For 13 films that contain silicon, mean nearest-neighbour distance and surface energy were calculated with MACE-MPA-0 in MACE 0.3.16 and are tabulated below.

| crystal | crystal structure | film | mean nearest-neighbour distance (Å) | surface energy (J/m²) |
|---|---|---|---|---|
| RuSi(001) | P2_13 | 7.1 Å | 2.4493 | 2.06 |
| HfSi2(100) | Cmcm | 7.3 Å | 2.5102 | 2.09 |
| SnSiO4(100) | Pmn2_1 | 7.5 Å | 1.8367 | 1.35 |
| MnCo2Si(110) | Heusler | 5.8 Å | 2.3771 | 1.94 |
| YTaSi2(010) | Pmc2_1 | 15.9 Å | 2.5818 | 1.59 |
| WMoSi4(100) | C2/m | 15.8 Å | 2.5788 | 2.22 |
| CoCuSi2(010) | Pmn2_1 | 10.3 Å | 2.2889 | 1.67 |
| Pt2SiGe(100) | Pmn2_1 | 3.7 Å | 2.4406 | 0.86 |
| CoNiSiGe(001) | P2_1 | 13.8 Å | 2.3555 | 1.07 |
| NiSi(100) | Pnma | 10.4 Å | 2.2899 | 2.04 |
| AlCo2Si2(0001) | P-3m1 | 9.3 Å | 2.2934 | 1.63 |
| ZrSiSe(100) | P4/nmm | 9.0 Å | 2.6551 | 1.35 |
| ZrSi(001) | Cmcm | 9.4 Å | 2.5633 | 1.89 |

No clear link between the surface energy and the mean nearest-neighbour distance appears here. ZrSiSe(100) shows the largest mean nearest-neighbour distance here (2.6551 Å), while SnSiO4(100) shows the smallest (1.8367 Å).